Below are the volume per atom and formation energy of 10 crystals that contain silicon. They were calculated, not measured. The method was MACE-MPA-0, and the program was MACE. Unlike the other columns, the mean atomic mass is fixed by the formula.

| crystal | mean atomic mass (u) | volume per atom (Å³) | formation energy (eV/atom) |
|---|---|---|---|
| HfSi3O8 (P2/m) | 32.6 | 9.07 | −2.90 |
| SiGe3O8 (P-4m2) | 31.2 | 20.23 | −2.00 |
| BeSiCO (Amm2) | 16.3 | 9.36 | −1.01 |
| Ti7NiSi8 (Pm) | 38.7 | 14.44 | −0.67 |
| Co2IrRuSi4 (Pm) | 65.4 | 12.90 | −0.57 |
| HfVCoSi2 (I-4m2) | 68.9 | 14.46 | −0.56 |
| Si2TeS3 (C2) | 46.7 | 26.60 | −0.46 |
| CoIrRuSi6 (I4mm) | 57.9 | 14.52 | −0.42 |
| CoSi2 (I4/mmm) | 38.4 | 11.61 | −0.10 |
| Si2Pb3C (I-4m2) | 115.0 | 25.82 | 0.81 |

The highest formation energy in the table belongs to Si2Pb3C, with 0.81 eV/atom. The lowest belongs to HfSi3O8, with −2.90 eV/atom. The table shows a tendency. A higher mean atomic mass usually comes with a higher formation energy. An exception appears with Co2IrRuSi4 and CoSi2. With 65.4 u, Co2IrRuSi4 has the higher mean atomic mass, while CoSi2 has 38.4 u. The formation energy of Co2IrRuSi4, −0.57 eV/atom, is lower than the −0.10 eV/atom of CoSi2.